### The band gap, lattice parameter a and density of crystals of space group F-43m that contain selenium

For 11 crystals of space group F-43m that contain selenium, the band gap, lattice parameter a and density were calculated with PBEsol using Quantum ESPRESSO, and the results are collected in the following table.

| crystal | band gap (eV) | a (Å) | density (g/cm³) |
|---|---|---|---|
| Y4MgZnSe8 | 0.58 | 11.44 | 4.77 |
| MgSc4CdSe8 | 0.63 | 11.13 | 4.57 |
| SrSeO4 | 3.01 | 7.45 | 3.70 |
| Cu8SeSO2 | 1.18 | 9.20 | 5.56 |
| Zr4CuAuSe8 | 0.00 | 10.91 | 6.42 |
| Al4GaHgSe8 | 0.00 | 10.80 | 5.32 |
| GaNi4CuSe8 | 0.00 | 10.09 | 6.47 |
| Al4FeHgSe8 | 0.00 | 10.67 | 5.44 |
| CaMgSc4Se8 | 1.43 | 11.26 | 4.07 |
| MgSc4ZnSe8 | 0.43 | 10.99 | 4.51 |
| InBSeF4 | 0.00 | 7.21 | 4.98 |

A tendency can be seen for the density to be lower in crystals whose band gap is larger. Against this trend, Cu8SeSO2 has a larger band gap than MgSc4ZnSe8 (1.18 eV and 0.43 eV), but a density that is higher, 5.56 g/cm³ as opposed to 4.51 g/cm³.